Table of crystals of space group R3 with their density, formation energy and mean nearest-neighbour distance

Each row of the table belongs to one of 12 crystals of space group R3 and shows its density, formation energy and mean nearest-neighbour distance, as Quantum ESPRESSO calculates them with PBE.

```
crystal     density (g/cm³)  formation energy (eV/atom)  mean nearest-neighbour distance (Å)
ScAl5N6                3.25                       −1.40                                1.919
MgTi2ZnO6              4.42                       −2.67                                1.899
Si3Ge3N8               4.60                       −0.47                                1.775
Ti2AlCuO6              4.65                       −2.54                                1.911
Al2GaInSe6             5.20                       −0.60                                2.559
Zn2SiSnO6              5.85                       −1.76                                1.890
TiMn2BiO6              6.39                       −1.85                                1.998
Ga3InO6                6.47                       −1.68                                1.975
Al5Cu5Ru2              6.68                       −0.20                                2.538
YGa2BiO6               7.30                       −2.04                                2.043
Pd4Te7S                7.68                       −0.23                                2.702
Co3PtSi4               8.52                       −0.48                                2.363
```

The mean nearest-neighbour distance ranges from 1.775 Å for Si3Ge3N8 to 2.702 Å for Pd4Te7S. The mean nearest-neighbour distance and the density tend to rise together: a larger mean nearest-neighbour distance usually comes with a higher density. ScAl5N6 runs against this tendency: its mean nearest-neighbour distance is larger than that of Zn2SiSnO6 (1.919 Å against 1.890 Å), yet its density is lower (3.25 g/cm³ against 5.85 g/cm³). Compare ScAl5N6 and Zn2SiSnO6: the mean nearest-neighbour distance is 1.919 Å and 1.890 Å, nearly equal, while the density is 3.25 g/cm³ and 5.85 g/cm³. PBE usually gives volumes slightly larger than measured, and so densities slightly too low. The results do not tell us whether each of these crystals can be made. Some are known only on paper.